# Results for crystals of two elements: density and Drude plasma energy

The table lists the density and Drude plasma energy of 9 crystals of two elements, which we calculate with LDA in VASP 6.6.1.

| crystal | structure | density (g/cm³) | Drude plasma energy (eV) |
|---|---|---|---|
| TiH2 | fluorite | 4.0 | 3.0 |
| NiSi2 | fluorite | 5.0 | 5.6 |
| YCu | CsCl type | 6.5 | 5.3 |
| LiPd | CsCl type | 7.7 | 7.4 |
| NbAs | WC type | 8.2 | 2.1 |
| HfH2 | I4/mmm | 12.1 | 4.1 |
| TaC2 | P6/mmm | 13.0 | 10.3 |
| W3Mo | Fm-3m | 17.4 | 7.8 |
| Pt3Sn | Cu3Au type | 18.4 | 2.4 |

TaC2 gives the highest Drude plasma energy, 10.3 eV. At the other end, NbAs gives 2.1 eV. The density does not follow the Drude plasma energy in any clear way across these crystals.